# Computed outward shift of the neighbours, maximum shift of a host atom and defect formation energy of silver vacancies

We calculate the outward shift of the neighbours, maximum shift of a host atom and defect formation energy of 16 silver vacancies with PBEsol, using the unnamed code, and collect the results in the table below.

| crystal | crystal structure | defect | mean outward shift of neighbours (Å) | max. shift of a host atom (Å) | defect formation energy (eV) |
|---|---|---|---|---|---|
| AgAu3 | R-3m | Ag vacancy, cell of 31 atoms | 0.0 | 0.045 | 0.775 |
| InAg4 | P-6m2 | Ag vacancy (site 5 of 5), cell of 39 atoms | 0.0 | 0.059 | 1.059 |
| Al2CoAg | P4/mmm | Ag vacancy, cell of 31 atoms | 0.0 | 0.061 | 0.595 |
| BaAgBi | P6_3/mmc | Ag vacancy, cell of 23 atoms | -0.1 | 0.065 | 0.478 |
| ZrAg | P4/nmm | Ag vacancy, cell of 31 atoms | 0.0 | 0.074 | 1.137 |
| InAg6Sn | P4/mmm | Ag vacancy (site 1 of 2), cell of 31 atoms | 0.0 | 0.086 | 0.600 |
| SrAg2 | Imma | Ag vacancy, cell of 23 atoms | 0.0 | 0.105 | 0.377 |
| In2Ag3Au3 | Pmm2 | Ag vacancy (site 1 of 3), cell of 31 atoms | 0.0 | 0.114 | 0.493 |
| Ag4SnBi | F-43m | Ag vacancy, cell of 23 atoms | -0.1 | 0.124 | 0.657 |
| Ag2Te | P2_1/c | Ag vacancy (8-fold site), cell of 23 atoms | 0.0 | 0.143 | 0.135 |
| Al2CuAg | Pmmm | Ag vacancy, cell of 31 atoms | -0.1 | 0.145 | 0.289 |
| BaGa6Ag | P4/mmm | Ag vacancy, cell of 31 atoms | -0.2 | 0.212 | 0.685 |
| CdAg2GeTe4 | I-4 | Ag vacancy (site 1 of 2), cell of 31 atoms | -0.3 | 0.321 | 0.451 |
| RbKAlAgF6 | F-43m | Ag vacancy, cell of 39 atoms | 0.0 | 0.348 | 0.406 |
| CeYAg2Se4 | C2/m | Ag vacancy, cell of 31 atoms | 0.0 | 0.740 | -0.847 |
| Ag10SbPS8 | Cm | Ag vacancy (site 3 of 6), cell of 39 atoms | -0.1 | 0.803 | 0.234 |

The Ag vacancy in Ag10SbPS8 gives the largest maximum shift of a host atom, 0.803 Å. At the other end, the Ag vacancy in AgAu3 gives 0.045 Å. Crystals with a larger maximum shift of a host atom mostly have a lower defect formation energy. The Ag vacancy in BaGa6Ag departs from this tendency. Its maximum shift of a host atom is larger than that of the Ag vacancy in BaAgBi (0.212 Å against 0.065 Å), but its defect formation energy is higher (0.685 eV against 0.478 eV). The Ag vacancy in RbKAlAgF6 and the Ag vacancy in Ag2Te contradict the tendency too. The maximum shift of a host atom is 0.348 Å for the Ag vacancy in RbKAlAgF6 and 0.143 Å for the Ag vacancy in Ag2Te, so the Ag vacancy in RbKAlAgF6 has the larger maximum shift of a host atom, yet the defect formation energy of the Ag vacancy in RbKAlAgF6, at 0.406 eV, is higher than the value of 0.135 eV for the Ag vacancy in Ag2Te.

The defects are neutral, and their energies refer to atoms exchanged with the pure elements.